**Crystals that contain tin: estimated Vickers hardness, bulk modulus and maximum zone-centre phonon frequency without LO shift**

Calculations with SevenNet-l3i5 in SevenNet were carried out for 7 crystals that contain tin. The table lists the resulting estimated Vickers hardness, bulk modulus and maximum zone-centre phonon frequency without LO shift.

| crystal | structure | estimated Vickers hardness (GPa) | bulk modulus (GPa) | max. phonon at Γ, no LO shift (cm⁻¹) |
|---|---|---|---|---|
| Si2Ge3Sn2C | Cmm2 | 3.8 | 68.89 | 728.7 |
| Si3Sn | P-4m2 | 5.0 | 61.68 | 432.9 |
| GeSn2N4 | P2_1/m | 6.1 | 121.87 | 784.0 |
| Sn3N4 | I-43d | 6.8 | 91.90 | 669.0 |
| Ge3Sn3N8 | P-6 | 7.8 | 114.06 | 798.4 |
| Si3GeSn2C4 | R3m | 10.2 | 142.00 | 927.7 |
| Si2Ge3SnN8 | Pm | 10.4 | 140.15 | 912.1 |

Si3GeSn2C4 came out with the highest maximum zone-centre phonon frequency without LO shift, 927.7 cm⁻¹. At the other end, Si3Sn gave 432.9 cm⁻¹. In most cases, the crystals with the higher maximum zone-centre phonon frequency without LO shift also showed the higher bulk modulus. Si2Ge3Sn2C and Sn3N4 went against this trend. Si2Ge3Sn2C had the higher maximum zone-centre phonon frequency without LO shift of the two (728.7 cm⁻¹ against 669.0 cm⁻¹), yet its bulk modulus was lower: 68.89 GPa against 91.90 GPa.